Formation energies of crystals of space group R3m

Calculated values of the formation energies for 7 crystals of space group R3m are collected in the table. The calculations used RPA@r2SCAN in VASP 6.6.1. Structures were not relaxed with the method used here but earlier, with r2SCAN+D3(BJ). One column is not a calculated result: the mean atomic mass, which is fixed by the formula.

| crystal | formation energy (eV/atom) | mean atomic mass (u) |
|---|---|---|
| SeCO | -0.3734 | 36 |
| WS2 | -0.9823 | 83 |
| SnP | 0.0020 | 75 |
| SiP | -0.1744 | 30 |
| NbS2 | -1.2184 | 52 |
| CSO | -0.5992 | 20 |
| TeCO | -0.1543 | 52 |

The formation energy ranges from -1.2184 eV/atom for NbS2 to 0.0020 eV/atom for SnP. Comparing the mean atomic mass with the formation energy does not reveal any clear pattern here.